## Calculated band gap, volume per atom and density for crystals of space group R-3m

This log entry collects the band gap, volume per atom and density of 14 crystals of space group R-3m, calculated at the PW91 level in GPAW 26.7.0. The mean atomic mass is not a calculated result but follows directly from the formula.

```
crystal  band gap (eV)  mean atomic mass (u)  volume per atom (Å³)  density (g/cm³)
Cd                0.00                112.41                22.822             8.18
Pb2TeS            0.57                143.51                30.744             7.75
AgBiS2            0.45                 95.24                22.519             7.02
RbLuSe2           1.99                104.59                29.915             5.81
AlCd              0.00                 69.70                20.077             5.76
ScGaN2            1.49                 35.67                10.597             5.59
AlIn              0.00                 70.90                22.253             5.29
NaBiS2            1.41                 74.02                24.410             5.04
BaMgS2            1.99                 56.44                24.914             3.76
NaScO2            4.05                 24.99                11.915             3.48
KScO2             3.68                 29.01                13.886             3.47
SrMgS2            2.68                 44.01                22.504             3.25
CaMgS2            2.78                 32.13                20.462             2.61
MgAl              0.00                 25.64                19.594             2.17
```

The highest density in the table belongs to Cd (8.18 g/cm³), the lowest density to MgAl (2.17 g/cm³). On the whole, density and mean atomic mass rise together. Where the density is higher, the mean atomic mass is mostly higher too.

An exception is NaScO2 against CaMgS2. Its density is higher (3.48 g/cm³ against 2.61 g/cm³), yet its mean atomic mass is lower (24.99 u against 32.13 u). Heavier atoms, lower density: for CaMgS2 this comes from the larger volume per atom, 20.462 Å³ compared with 11.915 Å³ for NaScO2. Replacing one element by the next one down its group raises the density every time: CaMgS2 2.61 g/cm³, SrMgS2 3.25 g/cm³, BaMgS2 3.76 g/cm³.